The table lists the formation energy, bulk modulus and shear modulus of 13 crystals of space group C2/m, calculated with PET-MAD-S 1.6 in UPET 0.3.1. Whether every crystal listed here can be synthesised was not established by the calculations. Some are known only as hypothetical structures.

```
crystal,formation energy (eV/atom),bulk modulus (GPa),shear modulus (GPa)
NaAg4Cl5,-0.94,42.3,8.58
NaAg4I5,-0.62,30.3,10.90
Zn2Pb3Te4Se,-0.45,25.5,15.08
Ba4ScNbSe8,-1.94,46.9,24.36
Pb5SeS4,-0.70,54.5,26.23
MgPtSe2,-0.80,68.6,26.88
Cd8Se5S3,-0.69,70.3,32.24
Hf4CdPd,-0.27,111.5,45.82
TaNbGa6,-0.28,112.7,72.42
ZrWSi4,-0.32,142.1,97.10
TiWSi4,-0.35,157.4,132.96
Ca3Zr2HfN6,-1.81,169.3,133.27
TaMoN2,-0.82,276.5,169.32
```

No clear relation between the formation energy and the shear modulus appeared in this table.